## Computed elastic constant C33 and transverse speed of sound for crystals of space group R-3c that contain selenium

For each of 9 crystals of space group R-3c that contain selenium, the table gives the elastic constant C33 and transverse speed of sound, computed with PBEsol using the VASP code.

| crystal | C33 (GPa) | transverse speed of sound (km/s) |
|---|---|---|
| In2Se3 | 88.5 | 1.69 |
| ZnSe3C | 62.6 | 1.89 |
| Ga2Se3 | 118.7 | 1.80 |
| SeO3 | 320.7 | 4.79 |
| LuBSe3 | 62.5 | 2.02 |
| CaSe3C | 29.5 | 1.60 |
| ScBSe3 | 69.4 | 2.53 |
| Al2Se3 | 144.8 | 2.96 |
| CdSe3C | 45.1 | 1.66 |

Where the elastic constant C33 is higher, the transverse speed of sound is usually higher as well. One pair that breaks the pattern is In2Se3 and LuBSe3. Although In2Se3 has a higher elastic constant C33 (88.5 GPa, compared with 62.5 GPa for LuBSe3), its transverse speed of sound is lower (1.69 km/s, compared with 2.02 km/s).